Below are band gap, surface energy and work function of 8 films with (001) faces, all computed with AM05 in SIESTA.

```
crystal        crystal structure    film  band gap (eV)  surface energy (J/m²)  work function (eV)
NiSi(001)                  P2_13  11.3 Å          0.000                    1.3                 4.6
NiCu2Sn(001)                Cmcm   6.5 Å          0.000                    1.5                 4.4
Al2CuAg2(001)               Immm   6.8 Å          0.000                    1.5                 4.1
PdBiSb(001)                  P-1  19.0 Å          0.000                    0.4                 3.8
CaBi2(001)                  Cmcm   6.8 Å          0.000                    0.7                 3.6
Fe(001)                      bcc  11.2 Å          0.000                    3.3                 3.5
Hf3C2N(001)               I4/mmm  20.6 Å          0.000                    2.0                 3.1
BaPb(001)                   Cmcm  12.0 Å          0.000                    0.6                 2.4
```

In this table, surface energy and work function show no clear relation.